Calculated maximum gap near the Fermi level and maximum atomic spin moment for aluminium vacancies

For 6 aluminium vacancies, we calculated the maximum gap near the Fermi level and maximum atomic spin moment with HSE06 in the unnamed plane-wave code, and the results are listed in the table. The structures used here had already been relaxed with another method, PBEsol.

```
crystal     crystal structure                                      defect  max. gap near the Fermi level (eV)  max. spin moment of an atom (μB)
Li2AlGaO4                C2/m                Al vacancy, cell of 31 atoms                               5.064                              0.45
Ti2AlCuO6                  R3                Al vacancy, cell of 39 atoms                               0.976                              0.79
GaAlN2                   P3m1  Al vacancy (site 1 of 3), cell of 47 atoms                               1.066                              0.58
Al3InP4                 I-42m  Al vacancy (site 2 of 2), cell of 31 atoms                               1.546                              0.10
AlGaO3                    R32                Al vacancy, cell of 39 atoms                               4.413                              0.55
MnZnAl4Te8                 C2  Al vacancy (site 2 of 2), cell of 27 atoms                               1.026                              4.27
```

Compare maximum atomic spin moment and maximum gap near the Fermi level and you find that the larger the maximum atomic spin moment, the smaller the maximum gap near the Fermi level, in most but not all cases. The Al vacancy in Li2AlGaO4 and the Al vacancy in Al3InP4 run against this: the Al vacancy in Li2AlGaO4 has the larger maximum atomic spin moment (0.45 μB against 0.10 μB), yet its maximum gap near the Fermi level is larger (5.064 eV against 1.546 eV). The maximum atomic spin moment runs from 0.10 μB for the Al vacancy in Al3InP4 up to 4.27 μB for the Al vacancy in MnZnAl4Te8.